**Calculated density of states near the Fermi level and substitution energy for point defects in crystals that contain selenium**

We ran r2SCAN+D3(BJ) calculations in GPAW for 12 point defects in crystals that contain selenium, and the table gives their density of states near the Fermi level and substitution energy.

```
crystal    crystal structure                      defect  DOS within 0.4 eV of the Fermi level (states/eV per atom)  substitution energy (eV)
TaMoSe4                P-6m2  Cl-doped, cell of 24 atoms                                                       0.23                    -1.087
NbSe2                  P-6m2  Br-doped, cell of 36 atoms                                                       0.71                    -0.632
TiSe2              CdI2 type   S-doped, cell of 27 atoms                                                       0.28                    -0.425
ZrPtSe2S2               P3m1  Cl-doped, cell of 24 atoms                                                       0.20                    -0.103
TaSn2SeS5               P3m1   I-doped, cell of 36 atoms                                                       0.19                     0.199
V2Se                  P4/nmm  Te-doped, cell of 24 atoms                                                       0.75                     1.072
TiSnSe4                 P2/m   P-doped, cell of 24 atoms                                                       0.22                     1.522
PtSe2              CdI2 type  Ag-doped, cell of 27 atoms                                                       0.25                     1.593
VWSe2S2                 P3m1   P-doped, cell of 24 atoms                                                       0.26                     1.840
Zr2TiSe6                C2/m  Ta-doped, cell of 27 atoms                                                       0.31                     2.034
TaNbW2Se8               Pmm2  Bi-doped, cell of 24 atoms                                                       0.28                     2.075
NbW2MoSe8               P3m1  In-doped, cell of 48 atoms                                                       0.34                     4.063
```

The density of states near the Fermi level ranges from 0.19 states/eV per atom for I-doped TaSn2SeS5 up to 0.75 states/eV per atom for Te-doped V2Se. Sorting the crystals by substitution energy leaves the densities of states near the Fermi level without a clear trend. Here the defects carry no charge, and their energies refer to exchange of atoms with the pure elements.